**Table of minimum optical phonon frequency, volume per atom and density for crystals with the Heusler structure**

For 6 crystals with the Heusler structure, the minimum optical phonon frequency, volume per atom and density were calculated with PBEsol using VASP 6.6.1. The results are given in the table below.

| crystal | min. optical phonon at Γ (cm⁻¹) | volume per atom (Å³) | density (g/cm³) |
|---|---|---|---|
| LuTlCu2 | 110.1 | 17.1 | 12.31 |
| MgAlIr2 | 150.0 | 13.8 | 13.06 |
| ZnNi2Pb | 114.0 | 14.2 | 11.43 |
| LiAl2Pt | 196.7 | 13.8 | 7.73 |
| Cs2IBr | 52.8 | 42.4 | 4.62 |
| Li2CdSb | 79.6 | 18.8 | 5.48 |

On the whole, the minimum optical phonon frequency and the volume per atom moved in opposite directions: crystals whose minimum optical phonon frequency was higher mostly had a smaller volume per atom. The minimum optical phonon frequency ranged from 52.8 cm⁻¹ for Cs2IBr to 196.7 cm⁻¹ for LiAl2Pt.